Computed band gap, mean nearest-neighbour distance and density of crystals that contain magnesium

Here we look at 8 crystals that contain magnesium. For each one the table gives band gap, mean nearest-neighbour distance and density, calculated with PBE+D3(BJ) using GPAW 26.7.0.

```
crystal      structure  band gap (eV)  mean nearest-neighbour distance (Å)  density (g/cm³)
Mg2AgAu        Heusler          0.000                                2.817             8.53
MgAg3         P6_3/mmc          0.000                                2.875             8.50
LuMg         CsCl type          0.000                                3.174             6.72
Mg2Cd2TeSe3         Cm          1.161                                2.607             4.63
MgCuPBr            R3m          0.000                                2.445             4.13
MgZnO2            Cmmm          2.047                                1.955             4.04
Mg2SeS            P3m1          2.934                                2.468             2.76
MgAl2H8          P-3m1          4.476                                1.638             1.09
```

The band gap and the density tend to move in opposite directions. A crystal with a larger band gap usually has a lower density. Not every pair fits. Compare Mg2Cd2TeSe3 (band gap 1.161 eV, density 4.63 g/cm³) with MgCuPBr (band gap 0.000 eV, density 4.13 g/cm³). The band gap is larger for Mg2Cd2TeSe3, and yet the density is higher.